## Results for crystals that contain gallium: minimum direct gap, volume per atom and c-axis lattice thermal conductivity at 300 K

For 7 crystals that contain gallium, the minimum direct gap, volume per atom and c-axis lattice thermal conductivity at 300 K were computed at the PBEsol level with the unnamed plane-wave code. The table gives the results. No calculation was needed for the mean atomic mass, which follows from the formula.

```
crystal    structure  mean atomic mass (u)  minimum direct gap (eV)  volume per atom (Å³)  c-axis lattice thermal conductivity at 300 K (W/(m K))
GaAs        wurtzite                    72                     0.43                 22.64                                                      32
Ga3Ru       P4_2/mnm                    78                     0.72                 17.35                                                       5
Ga5As3P2         R3m                    64                     0.82                 21.60                                                      23
Al2GaInN4       P3m1                    37                     1.11                 11.88                                                      45
Zn2GaCuS4      I-42m                    49                     1.28                 18.73                                                      20
GaN         wurtzite                    42                     1.88                 11.37                                                     222
AlGa4N5        I-4m2                    38                     2.08                 11.19                                                      75
```

Crystals with a higher c-axis lattice thermal conductivity at 300 K mostly have a lower mean atomic mass. Compare GaAs and Zn2GaCuS4: the c-axis lattice thermal conductivity at 300 K is 32 W/(m K) for GaAs and 20 W/(m K) for Zn2GaCuS4, while the mean atomic mass is 72 u and 49 u. Against the tendency, the mean atomic mass of GaAs is higher. Of all entries, GaN has the highest c-axis lattice thermal conductivity at 300 K, 222 W/(m K), and Ga3Ru the lowest, 5 W/(m K). Averaged over the 3 crystals that contain nitrogen, the c-axis lattice thermal conductivity at 300 K is 114 W/(m K). The remaining crystals average 20 W/(m K).